Results on minimum direct gap, electron affinity, surface energy and ionisation energy for films with (110) faces

Calculations with GPAW at the PBEsol level have now been completed for 10 films with (110) faces, and the table gives their minimum direct gap, electron affinity, surface energy and ionisation energy.

| crystal | crystal structure | film | minimum direct gap (eV) | electron affinity (eV) | surface energy (J/m²) | ionisation energy (eV) |
|---|---|---|---|---|---|---|
| KF(110) | rock salt | 15.0 Å | 4.819 | 0.818 | 0.423 | 5.6 |
| Lu2Si2O7(110) | C2/m | 15.9 Å | 4.086 | 2.563 | 1.068 | 6.6 |
| Na4H3F(110) | P4/mmm | 11.8 Å | 3.520 | 0.796 | 0.237 | 4.3 |
| AlN(110) | zinc blende | 10.8 Å | 2.661 | 3.090 | 2.425 | 5.7 |
| MgS(110) | rock salt | 7.3 Å | 1.806 | 3.425 | 0.967 | 5.2 |
| BAs(110) | zinc blende | 13.5 Å | 1.492 | 4.868 | 1.701 | 5.1 |
| SnS2(110) | I-42d | 9.7 Å | 1.484 | 4.980 | 0.597 | 6.5 |
| GaAs(110) | zinc blende | 8.0 Å | 1.258 | 4.053 | 0.680 | 5.0 |
| InAgSe2(110) | I-42d | 10.7 Å | 0.936 | 4.682 | 0.329 | 5.6 |
| MgSiAs2(110) | I-42d | 6.3 Å | 0.378 | 4.724 | 0.722 | 5.1 |

The largest minimum direct gap in the table belongs to KF(110), at 4.819 eV, and the smallest to MgSiAs2(110), at 0.378 eV. Crystals with a larger electron affinity mostly have a smaller minimum direct gap, though not in every case. The trend does not hold for BAs(110) and GaAs(110). Although BAs(110) has the larger electron affinity (4.868 eV against 4.053 eV), its minimum direct gap is larger: 1.492 eV against 1.258 eV. Averaged over the 3 crystals that contain arsenic, the minimum direct gap is 1.043 eV, compared with 2.759 eV for all others.